Collected here are 7 films with (100) faces that contain selenium together with their electron affinity, ionisation energy and surface energy, as calculated in the unnamed plane-wave code with r2SCAN.

\begin{tabular}{lrrrrr}
\hline
crystal & crystal structure & film & electron affinity (eV) & ionisation energy (eV) & surface energy (J/m²) \\
\hline
InAgSe2(100) & P4/nmm & 7.8 Å & 4.979 & 5.169 & 0.41 \\
In2CuAsSe2(100) & I-4m2 & 4.2 Å & 4.144 & 4.891 & 0.39 \\
Zn3Hg2Se5(100) & Imm2 & 6.2 Å & 4.126 & 5.776 & 0.34 \\
ZnHgSe2(100) & Pna2\_1 & 10.7 Å & 4.546 & 5.743 & 0.25 \\
CdSn4Se5(100) & I4/m & 18.6 Å & 3.688 & 4.433 & 0.24 \\
PdSe2(100) & Pa-3 & 6.3 Å & 5.214 & 5.291 & 0.23 \\
Ag2SnSeS2(100) & Cmc2\_1 & 18.3 Å & 4.579 & 5.484 & 0.19 \\
\hline
\end{tabular}

At 0.41 J/m², the surface energy of InAgSe2(100) is the highest in the table. At the other end stands Ag2SnSeS2(100), whose surface energy of 0.19 J/m² is the lowest. Sorting the crystals by surface energy leaves their ionisation energy without any recognisable pattern.